# A table of mean nearest-neighbour distance and density for crystals of space group P4/mmm that contain hydrogen

The table below collects the mean nearest-neighbour distance and density of 6 crystals of space group P4/mmm that contain hydrogen, all of them calculated with MACE-MPA-0 in MACE.

| crystal | mean nearest-neighbour distance (Å) | density (g/cm³) |
|---|---|---|
| Cd2AgH3O | 2.2542 | 6.27 |
| LiZnH2 | 1.9321 | 3.24 |
| Sr2AsH | 2.7205 | 3.96 |
| KNaH2 | 2.6484 | 1.42 |
| Mg2AgH3O | 2.0315 | 3.57 |
| CePrH6 | 2.3511 | 5.92 |

The largest mean nearest-neighbour distance in the table belongs to Sr2AsH and the smallest to LiZnH2, the two values being 2.7205 Å and 1.9321 Å. If one sets the mean nearest-neighbour distance against the density, no consistent pattern emerges for these crystals.